# Crystals of space group Imm2 that contain antimony: band gap and formation energy

Below you'll find the band gap and formation energy of 10 crystals of space group Imm2 that contain antimony. Everything was calculated in GPAW 26.7.0 at the r2SCAN level. Just to be clear, the mean atomic mass comes from the formula, not from the calculations.

| crystal | band gap (eV) | formation energy (eV/atom) | mean atomic mass (u) |
|---|---|---|---|
| In2Sb2Te3Se3 | 0.0 | -0.19 | 109 |
| SbAsTe2Se | 0.0 | 0.11 | 106 |
| AlGa4Sb5 | 0.7 | -0.25 | 91 |
| In2AuSb3 | 0.0 | -0.07 | 132 |
| Al2GaSb2As | 0.8 | -0.34 | 74 |
| GaIn2SbAs2 | 0.2 | -0.35 | 95 |
| Al3Ga2Sb5 | 1.2 | -0.26 | 83 |
| Al2Ga3Sb5 | 1.0 | -0.26 | 87 |
| BiSbTe2Se | 0.0 | -0.02 | 133 |
| Al4GaSb5 | 1.3 | -0.27 | 79 |

If you split off the 5 crystals that contain aluminium, their average band gap is 1.0 eV, compared with 0.0 eV for the others. Crystals with a higher mean atomic mass mostly have a smaller band gap. It doesn't hold for Al3Ga2Sb5 compared with Al2GaSb2As. Its mean atomic mass is higher (83 u against 74 u), yet its band gap, at 1.2 eV, is larger than that of Al2GaSb2As, at 0.8 eV.